# Energy above the bulk, band gap and electron affinity of sheets that contain oxygen

Listed are 10 sheets that contain oxygen with their energy above the bulk, band gap and electron affinity, as calculated with rev-vdW-DF2 in VASP 6.6.1.

| crystal | form | energy above the bulk (J/m²) | band gap (eV) | electron affinity (eV) |
|---|---|---|---|---|
| SnSO4 | 2 layers | 0.783 | 3.85 | 4.5 |
| PbHClO | single layer | 0.441 | 3.40 | 2.7 |
| SbAsO4 | 2 layers | 0.481 | 3.20 | 3.5 |
| CdH2O2 | 2 layers | 0.484 | 1.90 | 2.6 |
| PtO2 | 3 layers | 0.385 | 1.37 | 5.8 |
| NiO2 | single layer | 0.300 | 1.29 | 7.2 |
| WO2 | 3 layers | 0.322 | 1.15 | 5.3 |
| V2NiO6 | single layer | 0.261 | 0.92 | 5.6 |
| Tl2O | 2 layers | 0.299 | 0.90 | 4.0 |
| CrBrO | 2 layers | 0.248 | 0.44 | 4.9 |

In most cases, the band gap increases as the energy above the bulk does. CdH2O2 departs from this. Its energy above the bulk is higher than that of PbHClO (0.484 J/m² against 0.441 J/m²), yet its band gap is smaller (1.90 eV against 3.40 eV). SnSO4 has the highest energy above the bulk in the table, 0.783 J/m². The lowest energy above the bulk, 0.248 J/m², belongs to CrBrO.